# Computed values of work function and surface energy for films with (010) faces

This table presents the work function and surface energy of 16 films with (010) faces. The values were computed with LDA using VASP.

| crystal | crystal structure | film | work function (eV) | surface energy (J/m²) |
|---|---|---|---|---|
| Ta2NbN3(010) | Ima2 | 8.9 Å | 4.78 | 3.73 |
| FeNiB2(010) | Amm2 | 8.4 Å | 5.16 | 3.54 |
| HfTiN2(010) | C2/m | 7.7 Å | 3.67 | 3.26 |
| NbW(010) | Cmmm | 11.2 Å | 4.87 | 3.03 |
| FeCo2Pt(010) | C2/m | 7.7 Å | 4.90 | 2.78 |
| CuW(010) | Cmme | 8.2 Å | 4.83 | 2.58 |
| TiMo(010) | Cmmm | 13.8 Å | 4.91 | 2.50 |
| ScInN2(010) | C2/m | 8.0 Å | 4.51 | 2.46 |
| Ni2SiGe(010) | Pmc2_1 | 5.6 Å | 4.74 | 2.35 |
| TiSi2(010) | Fddd | 4.1 Å | 4.66 | 2.28 |
| Pt2SiGe(010) | Pmc2_1 | 17.9 Å | 4.93 | 2.05 |
| ZrTiSi4(010) | Pmmn | 5.4 Å | 4.60 | 1.96 |
| PtSi(010) | Pnma | 7.2 Å | 5.12 | 1.80 |
| WP2(010) | Cmc2_1 | 5.5 Å | 5.21 | 1.76 |
| AgSe(010) | C2/c | 8.2 Å | 5.24 | 0.77 |
| LiMg2Sn(010) | Cm | 8.3 Å | 3.77 | 0.59 |

Among the crystals in the table, AgSe(010) has the largest work function, at 5.24 eV, while HfTiN2(010) has the smallest, at 3.67 eV. Knowing the work function of a crystal in the table gives little indication of its surface energy. Splitting the table into the 3 crystals that contain nitrogen and the remainder gives mean work functions of 4.32 eV and 4.84 eV, respectively. Although the work function of FeNiB2(010) (5.16 eV) is close to that of WP2(010) (5.21 eV), the two differ markedly in surface energy, with 3.54 J/m² and 1.76 J/m².